## Table of maximum atomic spin moment, degree of spin polarisation near the Fermi level and density of states near the Fermi level for crystals that contain germanium

For 8 crystals that contain germanium I ran PBE calculations in CP2K 2026.2 to get the maximum atomic spin moment, degree of spin polarisation near the Fermi level and density of states near the Fermi level. The values are in the table. Geometries: relaxed earlier with PBEsol, then kept fixed for these calculations. Mean atomic masses follow from the formulas alone.

| crystal | max. spin moment of an atom (μB) | mean atomic mass (u) | degree of spin polarisation (%) | DOS within 0.2 eV of the Fermi level (states/eV per atom) |
|---|---|---|---|---|
| V2GeTe4 (I-4m2) | 2.62 | 97.84 | 93 | 0.58 |
| NbMnGe (P-62m) | 2.37 | 73.49 | 45 | 0.99 |
| Co2Pd2SiGe (P-6m2) | 1.17 | 71.90 | 33 | 0.65 |
| MnGe (P2_13) | 2.31 | 63.78 | 33 | 0.40 |
| Co3NiSiGe (P3m1) | 0.56 | 56.03 | 11 | 0.67 |
| Co5Si3Ge2 (P4/mmm) | 0.71 | 52.42 | 25 | 0.51 |
| V6AlGe (Pm-3) | 0.03 | 50.66 | 1 | 1.74 |
| MnGa2GeO6 (P-6m2) | 4.32 | 36.30 | 33 | 0.10 |

V2GeTe4 has the highest degree of spin polarisation near the Fermi level in the table (93 %), and V6AlGe has the lowest degree of spin polarisation near the Fermi level (1 %). Where the maximum atomic spin moment is larger, the degree of spin polarisation near the Fermi level is usually higher too. The rule is not strict. I note MnGa2GeO6 as an exception. Against NbMnGe, it has the larger maximum atomic spin moment (4.32 μB against 2.37 μB), while its degree of spin polarisation near the Fermi level is lower (33 % against 45 %).